# Crystals that contain indium: formation energy, maximum zone-centre phonon frequency without LO shift and minimum optical phonon frequency

This table holds calculated values of the formation energy, maximum zone-centre phonon frequency without LO shift and minimum optical phonon frequency for 19 crystals that contain indium. All calculations used PW91 and were run in SIESTA.

```
crystal    structure  formation energy (eV/atom)  max. phonon at Γ, no LO shift (cm⁻¹)  min. optical phonon at Γ (cm⁻¹)
In2AsP           R3m                     −0.2537                                 291.9                               47
TaInO2         P-6m2                     −1.9174                                 572.3                               36
GaIn2Sb2P       P3m1                     −0.1493                                 286.9                               36
ScInO3           R3c                     −2.6057                                 611.7                              131
GaInSbAs         R3m                     −0.2258                                 229.9                               43
AlIn2Sb2P       P3m1                     −0.1679                                 314.3                               38
GaInAsN          R3m                      0.1042                                 463.2                               49
In2SbP           R3m                     −0.1359                                 283.7                               41
Li2InPd        F-43m                     −0.4986                                 378.6                              129
InBSbAs         P3m1                      0.2068                                 563.8                               45
Sc3InN4       P4/mmm                     −1.6006                                 602.8                              122
GaInSbP          R3m                     −0.2141                                 319.0                               49
AlInO3      P6_3/mmc                     −2.2995                                 747.8                               94
Y2InN3         P-3m1                     −1.3084                                 546.8                               89
AlInBi2         Amm2                      0.0909                                 164.2                               24
Li2InNi        F-43m                     −0.1843                                 417.7                              155
ScInO3      P6_3/mmc                     −2.5943                                 627.4                               77
GaInO3      P6_3/mmc                     −1.7282                                 633.4                               87
GaIn2Sb3        Imm2                     −0.1413                                 194.7                               42
```

In most cases, the crystal with the higher maximum zone-centre phonon frequency without LO shift has the lower formation energy. An example that does not fit is InBSbAs, whose maximum zone-centre phonon frequency without LO shift (563.8 cm⁻¹) is higher than that of GaInSbAs (229.9 cm⁻¹), although its formation energy (0.2068 eV/atom) is higher than that of GaInSbAs (−0.2258 eV/atom). Likewise, GaInAsN has a higher maximum zone-centre phonon frequency without LO shift than In2AsP, at 463.2 cm⁻¹ compared with 291.9 cm⁻¹, and still its formation energy is higher, with 0.1042 eV/atom for GaInAsN against −0.2537 eV/atom for In2AsP. The maximum zone-centre phonon frequency without LO shift barely separates TaInO2 and InBSbAs, at 572.3 cm⁻¹ and 563.8 cm⁻¹. The formation energy does: −1.9174 eV/atom against 0.2068 eV/atom.